**Crystals of space group Cm: calculated minimum direct gaps**

We used the unnamed code with r2SCAN+rVV10 to calculate the minimum direct gaps of 11 crystals of space group Cm, and the table summarizes what came out. Each structure was first relaxed with rVV10, and these calculations started from the result. The mean atomic mass needs no calculation, as it follows from the formula alone.

| crystal | minimum direct gap (eV) | mean atomic mass (u) |
|---|---|---|
| AlBN2 | 1.62 | 16.45 |
| GeSnO2 | 2.06 | 55.83 |
| Ge3Sn5O8 | 2.25 | 58.71 |
| CdSnO2 | 1.79 | 65.78 |
| ZnSiSe3 | 0.76 | 66.08 |
| Cd3Sn5O8 | 0.74 | 66.17 |
| SnPbO2 | 1.75 | 89.48 |
| Mo2Te2SeS | 0.82 | 93.02 |
| GeSb2Te2Se2 | 0.25 | 104.18 |
| W3MoTeSe7 | 1.28 | 110.66 |
| HfTiGe2Te8 | 0.42 | 116.03 |

The minimum direct gap is largest for Ge3Sn5O8 (2.25 eV) and smallest for GeSb2Te2Se2 (0.25 eV). On the whole, crystals with a larger minimum direct gap tend to have a lower mean atomic mass, although the trend is not without exceptions. W3MoTeSe7 and Cd3Sn5O8 run against this tendency. Although the minimum direct gap of W3MoTeSe7 is larger, 1.28 eV as against 0.74 eV, its mean atomic mass (110.66 u) is higher than that of Cd3Sn5O8 (66.17 u). The mean minimum direct gap is 0.69 eV among the 4 crystals that contain tellurium and 1.57 eV among those that do not.

Calculations of this kind leave open whether every crystal here can be made, and some of them exist only on paper.